**The band gaps of crystals that contain iodine**

For 16 crystals that contain iodine we tabulate the band gaps. These are computed results, obtained with WC using FLEUR MaX-R8.1. Structural relaxation was carried out earlier with PBE and not repeated for these calculations. We include the mean atomic mass for comparison, but it is derived from the formula rather than from the calculations.

```
crystal,structure,mean atomic mass (u),band gap (eV)
TlI,rock salt,166,2.11
PbIBr,P4/nmm,138,1.44
Tl5ICl4,P4/mmm,129,2.11
NiPtAsI,P3m1,114,0.00
SnIBr,P4/nmm,109,1.24
Ag4AsI,I4/mmm,106,0.00
Cs5ICl4,P4/mmm,93,4.10
Li4AgI5,I4/mmm,77,1.40
K4I3Cl,Pm-3m,72,4.00
K4AsI,I4/mmm,60,0.00
Li4I3Cl,Pm-3m,55,4.18
AlCu2IN2,I-4m2,51,0.00
Na4AsI,I4/mmm,49,0.00
NaLiICl,R3m,48,3.21
K5ICl4,P4/mmm,46,3.84
Li4AsI,I4/mmm,38,0.00
```

The mean band gap is 3.57 eV among the 6 crystals that contain chlorine and 0.62 eV among those that do not. Across the table, the mean atomic mass does not follow the band gap in any clear way.

Band gaps calculated with WC are usually smaller than measured ones.